Table: elastic constant C12, elastic constant C44 and volume per atom of crystals of four elements

Entries: 14 crystals of four elements. Columns: elastic constant C12, elastic constant C44 and volume per atom, as calculated with EAM in LAMMPS. Unlike the other columns, the mean atomic mass needs no calculation: the formula fixes it.

| crystal | structure | mean atomic mass (u) | C12 (GPa) | C44 (GPa) | volume per atom (Å³) |
|---|---|---|---|---|---|
| Fe4CoNiPd2 | R3m | 69.2 | 127.9 | 44.32 | 12.313 |
| Fe2Co2NiPd | P3m1 | 65.8 | 115.4 | 47.32 | 11.989 |
| Zr3Al3NiCu2 | P-62m | 60.0 | 100.7 | 51.39 | 16.461 |
| NiAg2Au4Pt | P4/mmm | 157.2 | 67.8 | 51.58 | 16.079 |
| TiTaCu2Ag | I4mm | 92.8 | 46.9 | 64.50 | 15.314 |
| AlNiWMo | F-43m | 91.4 | 128.8 | 65.02 | 15.451 |
| AlFeCo3Pd3 | P-4m2 | 72.4 | 144.4 | 77.23 | 13.349 |
| TiCoNiCu | P4mm | 57.3 | 134.5 | 84.90 | 12.899 |
| Co2NiCu4Pt | P4mm | 78.2 | 67.4 | 86.74 | 11.805 |
| Fe2Co3Cu2Pt7 | P4mm | 127.2 | 149.0 | 90.26 | 12.851 |
| TiFeNi3Pt3 | P-4m2 | 108.1 | 162.8 | 92.75 | 12.939 |
| FeCoNiPt | P4/mmm | 92.1 | 140.5 | 102.18 | 11.863 |
| FeCo3Ni3Pt | P-4m2 | 75.5 | 152.6 | 107.38 | 11.342 |
| Fe5Co6CuPt2 | P4mm | 77.6 | 189.3 | 124.55 | 11.536 |

Where the elastic constant C44 is higher, the elastic constant C12 is higher in most cases. TiTaCu2Ag and Fe4CoNiPd2 run against this: TiTaCu2Ag has the higher elastic constant C44 (64.50 GPa against 44.32 GPa), yet its elastic constant C12 is lower, 46.9 GPa against 127.9 GPa.